Calculation of surface energy and band gap for films that contain cadmium

The table lists the surface energy and band gap of 11 films that contain cadmium, as calculated at the PBEsol level with VASP 6.6.1.

```
crystal           crystal structure    film  surface energy (J/m²)  band gap (eV)
EuCd2As2(0001)                P-3m1   7.1 Å                   0.54          0.000
CdAg2SiTe4(100)               I-42m   9.4 Å                   0.51          0.510
ZnCd2Te3(010)                  Imm2  20.2 Å                   0.28          1.109
MgZn2CdO4(010)                 Amm2   3.9 Å                   2.63          0.000
ZnCd3Se4(11-20)                P3m1   4.2 Å                   0.26          2.269
MgCdTe2(11-20)                  R3m  11.4 Å                   0.32          1.764
CdTe(110)               zinc blende   9.2 Å                   0.27          1.448
Zn2CdHgS4(010)                   Cm   5.9 Å                   0.35          2.005
ZnBeCdSe3(11-20)               P3m1   5.9 Å                   0.35          1.963
TiCdCu2S4(100)                I-42m  10.9 Å                   0.75          0.757
CdSiTeC(11-20)                 P3m1   3.9 Å                   0.39          1.431
```

The band gap and the surface energy are found to change in opposite directions in most cases. A departure from this tendency is seen for Zn2CdHgS4(010) and CdTe(110). Although the band gap of Zn2CdHgS4(010) (2.005 eV) is larger than that of CdTe(110) (1.448 eV), its surface energy is higher, at 0.35 J/m² against 0.27 J/m². Of all entries, MgZn2CdO4(010) has the highest surface energy and ZnCd3Se4(11-20) the lowest, with 2.63 J/m² and 0.26 J/m² respectively.